## Density and volume per atom of crystals of space group P-3m1

For 14 crystals of space group P-3m1, we calculated the density and volume per atom with PBE+D3(BJ), running VASP. Here is what came out. The mean atomic mass is not a calculated result. It follows directly from the formula.

| crystal | density (g/cm³) | mean atomic mass (u) | volume per atom (Å³) |
|---|---|---|---|
| BiAs | 7.7 | 142.0 | 30.6 |
| Bi2Br3 | 6.9 | 131.5 | 31.7 |
| Ge2Sb2Te5 | 6.5 | 114.1 | 29.1 |
| CuI | 6.2 | 95.2 | 25.6 |
| SnO2 | 6.1 | 50.2 | 13.7 |
| SnSe2 | 6.0 | 92.2 | 25.6 |
| BaSn2 | 5.9 | 124.9 | 35.2 |
| Zr4HSe8 | 5.9 | 76.7 | 21.8 |
| Sr2Sb2O | 5.6 | 87.0 | 25.6 |
| Se | 4.2 | 79.0 | 31.5 |
| TiP2O2 | 3.5 | 28.4 | 13.5 |
| SrCdCl4 | 3.4 | 57.0 | 27.9 |
| LiP2 | 2.3 | 23.0 | 16.4 |
| Si | 2.3 | 28.1 | 20.6 |

Where the density is higher, the mean atomic mass is usually higher too. Compare SnO2 with Sr2Sb2O. The density is higher for SnO2 (6.1 g/cm³ against 5.6 g/cm³), but the mean atomic mass of SnO2 is lower (50.2 u against 87.0 u). Although the atoms of Sr2Sb2O are heavier than those of SnO2, Sr2Sb2O is less dense. Each atom in Sr2Sb2O occupies 25.6 Å³, compared with 13.7 Å³ in SnO2, and that larger volume accounts for the difference. BaSn2 and CuI break the tendency too, since CuI reaches the higher density (6.2 g/cm³ against 5.9 g/cm³) but ends up with the lower mean atomic mass (95.2 u against 124.9 u). BaSn2 has the heavier atoms, yet it is the less dense of the two. The reason is that its atoms take up more room, with a volume per atom of 35.2 Å³ against 25.6 Å³ for CuI.